Films that contain oxygen, calculated band gap, electron affinity and ionisation energy

This memo covers 6 films that contain oxygen. Their band gap, electron affinity and ionisation energy were calculated with VASP using PBE+D3, and the results are tabulated below. The geometries used here are those obtained from an earlier relaxation with PBE.

| crystal | crystal structure | film | band gap (eV) | electron affinity (eV) | ionisation energy (eV) |
|---|---|---|---|---|---|
| Ga2O3(11-20) | R-3 | 7.6 Å | 2.03 | 5.7 | 7.728 |
| Cd2SnO4(010) | Pbam | 10.1 Å | 0.66 | 5.2 | 5.886 |
| ZnO(10-10) | wurtzite | 14.2 Å | 0.83 | 5.0 | 5.822 |
| SiGeN2O(010) | Cm | 6.0 Å | 1.79 | 4.8 | 6.545 |
| Mg2ZnCdO4(010) | Amm2 | 16.0 Å | 0.97 | 4.6 | 5.599 |
| LaAgO2(11-20) | R-3m | 7.7 Å | 2.47 | 1.8 | 4.319 |

Crystals whose ionisation energy is higher mostly show a larger electron affinity as well. SiGeN2O(010) and Cd2SnO4(010) are an exception: the ionisation energy of SiGeN2O(010) is higher (6.545 eV against 5.886 eV), but its electron affinity of 4.8 eV is smaller than that of Cd2SnO4(010) (5.2 eV). The ionisation energy ranges from 4.319 eV for LaAgO2(11-20) to 7.728 eV for Ga2O3(11-20).